### Films that contain tin: calculated surface energy, ionisation energy, minimum direct gap and electron affinity

For 9 films that contain tin, the surface energy, ionisation energy, minimum direct gap and electron affinity were calculated with r2SCAN using the unnamed plane-wave code, and the results are given below.

```
crystal	crystal structure	film	surface energy (J/m²)	ionisation energy (eV)	minimum direct gap (eV)	electron affinity (eV)
Sn2Te5(100)	C2/m	17.5 Å	0.1	4.80	0.9	3.97
Ca2SnO4(100)	Pbam	11.5 Å	1.7	5.79	2.3	3.56
GeSn5C4(11-20)	R3m	3.7 Å	0.9	5.04	0.9	4.16
GeSnSeS(11-20)	R3m	4.0 Å	0.2	5.04	1.8	3.67
MgSn2Pb2Se5(010)	Imm2	12.0 Å	0.1	4.38	1.2	3.41
Sr2ZrSnO6(100)	P4/mbm	8.7 Å	1.3	6.21	2.9	3.30
Mg2SnO4(100)	Pbam	7.8 Å	1.8	6.82	2.4	4.51
BeAg2SnS4(100)	I-4	14.1 Å	0.8	5.63	1.7	3.93
NaSnP(11-20)	P6_3mc	3.9 Å	0.5	3.94	1.0	2.98
```

The surface energy generally follows the ionisation energy: a higher ionisation energy mostly comes with a higher surface energy. Against this tendency, Sn2Te5(100) combines a higher ionisation energy than NaSnP(11-20) (4.80 eV against 3.94 eV) with a surface energy that is lower (0.1 J/m² against 0.5 J/m²). The 3 crystals that contain oxygen have a mean surface energy of 1.6 J/m², the others a mean of 0.4 J/m².